# The volume per atom and formation energy of crystals of space group R32, as calculated

Here are 10 crystals of space group R32 with their volume per atom and formation energy, calculated with PBE using SIESTA 5.4.2. Keep in mind that the mean atomic mass comes from the formula, not from the calculations.

| crystal | volume per atom (Å³) | mean atomic mass (u) | formation energy (eV/atom) |
|---|---|---|---|
| Ni6Bi5Sb | 19.67 | 126.6 | 0.0505 |
| Mg5Pb | 24.13 | 54.8 | -0.0250 |
| W3P2C | 13.38 | 104.2 | -0.1445 |
| Li5As | 16.44 | 18.3 | -0.3314 |
| Ba2Au3Bi3O8 | 17.58 | 101.3 | -1.0460 |
| Zr3O | 18.15 | 72.4 | -1.4602 |
| Ta2CuHgO6 | 12.28 | 72.2 | -1.9226 |
| Ta2CuAgO6 | 11.89 | 62.9 | -2.0180 |
| ZrCdO3 | 13.76 | 50.3 | -2.4820 |
| MgHfO3 | 11.86 | 50.2 | -3.2602 |

Mg5Pb has the largest volume per atom in the table, at 24.13 Å³, and MgHfO3 the smallest, at 11.86 Å³. There is a tendency for a higher formation energy to come with a larger volume per atom. W3P2C and Zr3O go the other way. The formation energy is -0.1445 eV/atom for W3P2C and -1.4602 eV/atom for Zr3O, so higher for W3P2C, but the volume per atom of W3P2C is smaller, 13.38 Å³ against 18.15 Å³. The 6 crystals that contain oxygen have a mean volume per atom of 14.25 Å³, and the others one of 18.41 Å³.